This entry covers 8 crystals that contain cadmium. Their density of states near the Fermi level, density and formation energy come from PBE calculations run in VASP. Keep in mind that the mean atomic mass comes straight from the formula, not from the calculations.

| crystal | structure | mean atomic mass (u) | DOS within 0.2 eV of the Fermi level (states/eV per atom) | density (g/cm³) | formation energy (eV/atom) |
|---|---|---|---|---|---|
| Cd3Pt2Sn | R3m | 141 | 0.460 | 10.447 | -0.3159 |
| InCd2Ag4Pd | R-3m | 110 | 0.293 | 9.637 | -0.0729 |
| ZnCd2Te3 | P-3m1 | 112 | 0.460 | 6.861 | -0.2326 |
| MnCdTe2 | P4/mmm | 106 | 0.297 | 6.540 | -0.1387 |
| Cd2SbI | R-3m | 118 | 0.302 | 6.342 | -0.1927 |
| CdCuGe2O6 | R3 | 42 | 0.355 | 6.270 | -1.2490 |
| Ba4TlCdSn2 | R-3m | 138 | 0.734 | 5.868 | -0.5032 |
| LiCd | WC type | 60 | 0.416 | 4.971 | -0.1723 |

Crystals with a higher formation energy mostly have a lower density of states near the Fermi level. ZnCd2Te3 and CdCuGe2O6 go against this: ZnCd2Te3 has a formation energy of -0.2326 eV/atom and CdCuGe2O6 one of -1.2490 eV/atom, but the density of states near the Fermi level is 0.460 states/eV per atom for ZnCd2Te3 and 0.355 states/eV per atom for CdCuGe2O6, so that of ZnCd2Te3 is higher. The density of states near the Fermi level ranges from 0.293 states/eV per atom for InCd2Ag4Pd up to 0.734 states/eV per atom for Ba4TlCdSn2. The volumes here come from PBE, which usually makes them slightly too large and the densities slightly too small.